**Calculated mean nearest-neighbour distance and band gap of crystals that contain aluminium**

The mean nearest-neighbour distance and band gap of 10 crystals that contain aluminium appear in the table that follows. They come from calculations with r2SCAN, carried out in VASP. The mean atomic mass is simply worked out from the formula, and so stands apart from the calculated values.

| crystal | structure | mean nearest-neighbour distance (Å) | mean atomic mass (u) | band gap (eV) |
|---|---|---|---|---|
| TiAl | WC type | 2.85 | 37.4 | 0.000 |
| Ti4AlSi3 | I4/mmm | 2.74 | 37.8 | 0.000 |
| Ti4Al3Mo | Cm | 2.72 | 46.0 | 0.000 |
| AlGaCu2Te2Se2 | C2 | 2.47 | 79.6 | 0.858 |
| AlGa2BAs4 | Cm | 2.27 | 59.6 | 0.796 |
| LuSc2AlN4 | I-4m2 | 2.17 | 43.5 | 0.647 |
| Al5BP3N3 | Cm | 1.95 | 23.4 | 0.297 |
| AlO | I4/mmm | 1.92 | 21.5 | 2.998 |
| TiAlO3 | R3c | 1.90 | 24.6 | 0.000 |
| Al3B2As2N3 | R3m | 1.83 | 29.4 | 0.000 |

No clear tendency links the band gaps to the mean nearest-neighbour distances of these crystals. Splitting the table, the mean band gap is 0.000 eV for the 4 crystals that contain titanium and 0.933 eV for the remaining ones.